# Calculated minimum direct gap, ionisation energy and surface energy of films that contain oxygen

Here you will find 12 films that contain oxygen, each with its minimum direct gap, ionisation energy and surface energy. None of these values are measured. They come from r2SCAN+D3(BJ) calculations run in the unnamed plane-wave code.

| crystal | crystal structure | film | minimum direct gap (eV) | ionisation energy (eV) | surface energy (J/m²) |
|---|---|---|---|---|---|
| LaSbO4(010) | Pbcn | 12.9 Å | 3.50 | 5.46 | 1.190 |
| Ag2SeO4(001) | Fddd | 12.5 Å | 1.11 | 6.51 | 0.498 |
| SiGeO4(010) | Cmmm | 12.2 Å | 3.21 | 8.12 | 1.490 |
| Nb2O5(010) | Pmmn | 12.9 Å | 2.68 | 6.08 | 0.934 |
| ZrTiO4(100) | Pmma | 3.9 Å | 3.57 | 7.37 | 0.932 |
| Rh2O3(0001) | R-3c | 9.3 Å | 0.70 | 5.10 | 1.864 |
| ZnGeO3(10-11) | R-3 | 12.4 Å | 2.45 | 7.34 | 1.790 |
| BeO(101) | P4_2/mnm | 7.0 Å | 6.16 | 7.49 | 2.111 |
| Ga2O3(100) | Pbcn | 7.4 Å | 3.17 | 6.76 | 1.559 |
| Na2Be2O3(001) | P2_1/c | 9.8 Å | 3.78 | 4.94 | 1.190 |
| KLaHf2O6(100) | I-42m | 8.5 Å | 4.20 | 6.14 | 1.503 |
| Sr2HfSnO6(100) | I4/m | 11.3 Å | 3.36 | 6.33 | 1.587 |

We see no clear connection between the surface energy and the ionisation energy of these crystals. A nearly equal surface energy does not mean a similar ionisation energy. SiGeO4(010) has 1.490 J/m² and 8.12 eV, KLaHf2O6(100) has 1.503 J/m² and 6.14 eV.